Collected below are 12 crystals of space group Immm that contain silicon and their shear modulus, Poisson's ratio, Debye temperature and density, each value the result of a PET-OMat-S calculation in UPET.

| crystal | shear modulus (GPa) | Poisson's ratio | elastic Debye temperature (K) | density (g/cm³) |
|---|---|---|---|---|
| TaW3Si8 | 151.6 | 0.204 | 545.67 | 9.5 |
| VW2Si6 | 151.0 | 0.197 | 598.12 | 8.1 |
| Mn3Fe6SiGe2 | 108.6 | 0.313 | 538.42 | 8.3 |
| TiTaSi2 | 69.3 | 0.308 | 401.31 | 7.7 |
| TiNbSi2 | 69.0 | 0.303 | 481.79 | 5.3 |
| NbWSi2 | 67.6 | 0.336 | 368.17 | 9.0 |
| Co2Ni3Si10 | 48.8 | 0.351 | 449.67 | 4.9 |
| Mg6SiGe2 | 41.2 | 0.209 | 459.78 | 2.7 |
| Ni4IrSi10 | 41.0 | 0.381 | 376.44 | 5.7 |
| Ni3Ru2Si10 | 40.2 | 0.381 | 387.81 | 5.2 |
| TiVSi2 | 39.4 | 0.379 | 407.36 | 4.7 |
| Co2NiPd2Si10 | 32.5 | 0.394 | 346.59 | 5.2 |

TaW3Si8 tops the list for density with 9.5 g/cm³, while Mg6SiGe2 comes last with 2.7 g/cm³. By and large, the higher the density, the higher the shear modulus. Not every pair fits. With a density of 5.2 g/cm³, Co2NiPd2Si10 is ahead of Mg6SiGe2 at 2.7 g/cm³, but its shear modulus of 32.5 GPa is lower than the 41.2 GPa of Mg6SiGe2. NbWSi2 and VW2Si6 break the pattern too: NbWSi2 has the higher density of the two (9.0 g/cm³ against 8.1 g/cm³), yet its shear modulus of 67.6 GPa is lower than the 151.0 GPa of VW2Si6. Consider TiVSi2 4.7 g/cm³, TiNbSi2 5.3 g/cm³, TiTaSi2 7.7 g/cm³. Each step replaces one element by the one below it in the periodic table, and each step raises the density. On average, the density comes to 8.9 g/cm³ for the 3 crystals that contain tungsten, and to 5.5 g/cm³ for the rest.